**Overview of electron affinity, ionisation energy and band gap in sheets that contain selenium**

This table lists the electron affinity, ionisation energy and band gap of 16 sheets that contain selenium, as calculated with HSE06@PBE in GPAW. All calculations start from structures relaxed with rev-vdW-DF2.

| crystal | form | electron affinity (eV) | ionisation energy (eV) | band gap (eV) |
|---|---|---|---|---|
| Ge4Se3S | single layer | 3.1 | 4.8 | 1.67 |
| WTeSe | 4 layers | 3.2 | 4.3 | 1.16 |
| WSe2 | parallel, Se over a hollow | 3.3 | 5.2 | 1.89 |
| Ge6Sn2Se5S3 | single layer | 3.4 | 4.9 | 1.52 |
| Ge4TeSe3 | 2 layers | 3.5 | 4.4 | 0.97 |
| MoSe2 | turned 180°, Se over Se | 3.5 | 5.5 | 1.94 |
| Sb4Te5Se | single layer | 4.1 | 5.1 | 0.95 |
| PtSnSe4 | single layer | 4.2 | 6.0 | 1.80 |
| PtSnP2Se6 | single layer | 4.3 | 5.9 | 1.58 |
| Sb4Te3Se3 | 2 layers | 4.5 | 5.0 | 0.55 |
| SnAsSe3 | 2 layers | 4.6 | 5.4 | 0.80 |
| Ge2Sb2Se5 | 2 layers | 4.6 | 5.1 | 0.45 |
| PtSnSe2S2 | 2 layers | 4.6 | 6.0 | 1.32 |
| ZrSeS | single layer | 4.7 | 6.3 | 1.62 |
| PtSnSe3S | 2 layers | 4.8 | 6.0 | 1.15 |
| PtSn3Se8 | 2 layers | 4.9 | 6.2 | 1.30 |

- Of all entries, ZrSeS has the highest ionisation energy, at 6.3 eV, and WTeSe the lowest, at 4.3 eV.
- Where the ionisation energy is higher, the electron affinity tends to be larger too.
- Against the tendency, MoSe2 has a higher ionisation energy than Sb4Te3Se3 (5.5 eV against 5.0 eV) and still an electron affinity that is smaller, 3.5 eV against 4.5 eV.
- A mean ionisation energy of 6.0 eV is found for the 5 crystals that contain platinum, against 5.1 eV for the others.